### Comparing crystals that contain selenium by band gap and effective hole mass

For 8 crystals that contain selenium, the table gives the band gap and effective hole mass as calculated with PBE. The calculations were run in Quantum ESPRESSO 7.5.

| crystal | structure | band gap (eV) | hole mass (mₑ) |
|---|---|---|---|
| Sr4SeO3 | Pm-3m | 2.6 | 0.77 |
| YHSe | P-6m2 | 1.5 | 0.22 |
| BaHgPbSe3 | P-6 | 0.9 | 0.88 |
| Zn3Cd2Se2S3 | R3m | 0.7 | 0.34 |
| Pb5Te2SeS2 | I4mm | 0.7 | 0.33 |
| Ba2TaBiSe6 | Fm-3m | 0.5 | 0.49 |
| TiCu2PbSe4 | I-4 | 0.4 | 0.57 |
| Zn8Te3Se4S | P3m1 | 0.3 | 0.25 |

The two ends of the band gap column are Sr4SeO3, whose value of 2.6 eV is the largest, and Zn8Te3Se4S, whose value of 0.3 eV is the smallest. Knowing the effective hole mass of a crystal in this set says little about its band gap.